# Worked example: formation energy, bulk modulus and Young's modulus of crystals that contain antimony

This table gives calculated values of formation energy, bulk modulus and Young's modulus for 8 crystals that contain antimony. The calculations were done with PET-OMAD-S in UPET 0.3.1. The mean atomic mass in the table is not a result of the calculations. It follows directly from the chemical formula.

| crystal | formation energy (eV/atom) | bulk modulus (GPa) | Young's modulus (GPa) | mean atomic mass (u) |
|---|---|---|---|---|
| AlGa3Sb2As2 (Pmm2) | -0.206 | 54.8 | 81.43 | 78.69 |
| Al8In2Sb5P5 (Cm) | -0.251 | 60.8 | 76.02 | 60.46 |
| Al3Ga3Sb5As (P3m1) | -0.138 | 51.1 | 70.66 | 81.15 |
| Ga5In2Sb5P2 (Cm) | -0.128 | 50.6 | 66.94 | 89.21 |
| Nb2Cd3SbP3 (R3m) | -0.016 | 91.7 | 63.19 | 81.97 |
| AlGaIn2Sb4 (Pmm2) | -0.087 | 44.1 | 59.06 | 101.67 |
| BiSb (NiAs type) | 0.070 | 47.5 | 45.45 | 165.37 |
| Sr3Al6InCd2Sb3 (P31m) | -0.167 | 41.2 | 18.06 | 75.31 |

The highest Young's modulus in this table is that of AlGa3Sb2As2, 81.43 GPa, while the lowest is that of Sr3Al6InCd2Sb3, 18.06 GPa. There is a tendency here: the higher the bulk modulus, the higher the Young's modulus. It does not hold for every pair.

Compare Nb2Cd3SbP3 with AlGa3Sb2As2. Although Nb2Cd3SbP3 has the higher bulk modulus of the two (91.7 GPa and 54.8 GPa), its Young's modulus of 63.19 GPa is lower than the 81.43 GPa of AlGa3Sb2As2. If we pick out the 4 crystals that contain gallium, their average Young's modulus is 69.52 GPa. For the others, it is 50.68 GPa.